Calculated Fermi velocity and density of states near the Fermi level of crystals that contain titanium

Using VASP at the MS2 level, the Fermi velocity and density of states near the Fermi level were obtained for 11 crystals that contain titanium. They are listed below. All structures were first relaxed using PBE.

<table>
<tr><th>crystal</th><th>structure</th><th>mean Fermi velocity (×10⁵ m/s)</th><th>DOS within 0.2 eV of the Fermi level (states/eV per atom)</th></tr>
<tr><td>Ti3Nb</td><td>Cu3Au type</td><td>3.46</td><td>1.47</td></tr>
<tr><td>TiMoC</td><td>P3m1</td><td>1.99</td><td>0.49</td></tr>
<tr><td>TiWC</td><td>P3m1</td><td>2.25</td><td>0.27</td></tr>
<tr><td>TiS</td><td>NiAs type</td><td>2.72</td><td>0.55</td></tr>
<tr><td>Ti2BrN</td><td>Pmm2</td><td>2.35</td><td>0.50</td></tr>
<tr><td>Ti2IN</td><td>P-6m2</td><td>2.40</td><td>0.74</td></tr>
<tr><td>TiW2</td><td>Fmmm</td><td>4.53</td><td>0.97</td></tr>
<tr><td>TiTaSi2</td><td>Immm</td><td>5.67</td><td>0.44</td></tr>
<tr><td>Ti2BrN</td><td>P-6m2</td><td>2.71</td><td>0.59</td></tr>
<tr><td>Ti3Nb</td><td>Amm2</td><td>2.71</td><td>1.48</td></tr>
<tr><td>Ti3Nb</td><td>I4/mmm</td><td>2.36</td><td>1.57</td></tr>
</table>

The extremes of Fermi velocity are TiTaSi2 with 5.67 ×10⁵ m/s and TiMoC with 1.99 ×10⁵ m/s. Across this table, the Fermi velocity gives no clear guide to the density of states near the Fermi level. Ti2BrN (Pmm2) and Ti3Nb (I4/mmm) have nearly the same Fermi velocity (2.35 ×10⁵ m/s and 2.36 ×10⁵ m/s) but clearly different densities of states near the Fermi level (0.50 states/eV per atom and 1.57 states/eV per atom).